## Computed longitudinal speed of sound, bulk modulus and density for crystals of space group Pmm2 that contain palladium

I computed the longitudinal speed of sound, bulk modulus and density for 8 crystals of space group Pmm2 that contain palladium with SevenNet-l3i5, using SevenNet, and collect the results in the following table. The mean atomic mass is not a result of my calculations. It follows directly from the formula.

| crystal | mean atomic mass (u) | longitudinal speed of sound (km/s) | bulk modulus (GPa) | density (g/cm³) |
|---|---|---|---|---|
| Co6NiPd | 65 | 5.526 | 187 | 9.35 |
| MnFe2Ni7Pd2 | 66 | 5.242 | 168 | 9.12 |
| Co2Ni2Cu3Pd | 67 | 5.494 | 197 | 9.37 |
| CoNiCuPd | 72 | 5.167 | 181 | 9.76 |
| Co2Ni2CuPd3 | 77 | 4.969 | 171 | 10.12 |
| Cu3Pd3Sn2 | 93 | 3.984 | 126 | 9.93 |
| Ag3Pd3Sn2 | 110 | 3.760 | 114 | 10.34 |
| Au3Pd3Sn2 | 143 | 3.156 | 114 | 13.24 |

In most cases, the crystal with the higher longitudinal speed of sound has the lower mean atomic mass. Not every pair follows this. For Co2Ni2Cu3Pd the longitudinal speed of sound is 5.494 km/s and for MnFe2Ni7Pd2 it is 5.242 km/s, so Co2Ni2Cu3Pd has the higher longitudinal speed of sound, yet the mean atomic mass of Co2Ni2Cu3Pd, 67 u, is higher than that of MnFe2Ni7Pd2, 66 u. When I follow one element down its group, the longitudinal speed of sound decreases without exception: Cu3Pd3Sn2 3.984 km/s, Ag3Pd3Sn2 3.760 km/s, Au3Pd3Sn2 3.156 km/s. Averaged over the 3 crystals that contain tin, the longitudinal speed of sound is 3.633 km/s. The remaining crystals average 5.280 km/s.